Below are maximum shift of a host atom and defect formation energy of 8 point defects in crystals that contain sulfur. All values were calculated with MACE-MPA-0 in MACE.

| crystal | crystal structure | defect | max. shift of a host atom (Å) | defect formation energy (eV) |
|---|---|---|---|---|
| Na2Be3S4 | P-6m2 | O interstitial, cell of 28 atoms | 1.06 | -2.637 |
| Ga2CS | R3m | H interstitial, cell of 29 atoms | 0.81 | -0.156 |
| Zn3Hg2S5 | R3m | S vacancy (site 3 of 5), cell of 29 atoms | 0.63 | 3.794 |
| ZrHfSO3 | Pmm2 | Zr interstitial, cell of 25 atoms | 0.55 | 0.037 |
| Pb6Te2Se3S | C2/m | Se-on-Pb antisite (site 2 of 2), cell of 36 atoms | 0.39 | 1.683 |
| Cd5Te4S | R3m | Cd vacancy (site 2 of 5), cell of 29 atoms | 0.30 | 1.706 |
| KBiS2 | R-3m | Ar interstitial, cell of 29 atoms | 0.12 | 1.071 |
| NdS | rock salt | S vacancy, cell of 31 atoms | 0.03 | 4.128 |

The maximum shift of a host atom and the defect formation energy tend to move in opposite directions: a larger maximum shift of a host atom mostly comes with a lower defect formation energy. Compare the S vacancy in Zn3Hg2S5 and the Ar interstitial in KBiS2: the maximum shift of a host atom is larger for the S vacancy in Zn3Hg2S5 (0.63 Å, against 0.12 Å), but the defect formation energy is higher (3.794 eV, against 1.071 eV). The highest defect formation energy belongs to the S vacancy in NdS (4.128 eV), the lowest to the O interstitial in Na2Be3S4 (-2.637 eV).